Band gap, electron affinity and ionisation energy across films that contain mercury

Here we have 8 films that contain mercury. For each one, the band gap, electron affinity and ionisation energy were calculated with PBE+D3 in SIESTA. The atoms were not relaxed in these runs. That step had been done before, with PBEsol.

| crystal | crystal structure | film | band gap (eV) | electron affinity (eV) | ionisation energy (eV) |
|---|---|---|---|---|---|
| MgZn3HgS5(11-20) | R3m | 3.9 Å | 2.842 | 3.16 | 6.001 |
| Cd2HgF6(100) | Immm | 3.8 Å | 2.768 | 4.61 | 7.374 |
| ZnHgTeSe(11-20) | P3m1 | 4.3 Å | 2.363 | 3.27 | 5.636 |
| Mg2Cd2HgS5(11-20) | R3m | 8.2 Å | 2.074 | 3.77 | 5.848 |
| ZnHgO2(11-20) | P3m1 | 6.7 Å | 1.331 | 4.59 | 5.921 |
| MgHg4S5(100) | I-4m2 | 8.3 Å | 1.295 | 4.21 | 5.510 |
| Hg5Te4S(100) | Imm2 | 9.1 Å | 1.025 | 4.03 | 5.057 |
| Hg2TeSe(11-20) | R3m | 9.0 Å | 0.936 | 4.07 | 5.008 |

Put the band gap next to the ionisation energy. Where the band gap is larger, the ionisation energy is mostly higher as well. Not every pair follows this. For ZnHgTeSe(11-20), the band gap is 2.363 eV, above the 1.331 eV of ZnHgO2(11-20). But the ionisation energy of ZnHgTeSe(11-20) is 5.636 eV, which is lower than the 5.921 eV of ZnHgO2(11-20). In the table, MgZn3HgS5(11-20) has the largest band gap. That value is 2.842 eV. At the other end sits Hg2TeSe(11-20), with 0.936 eV.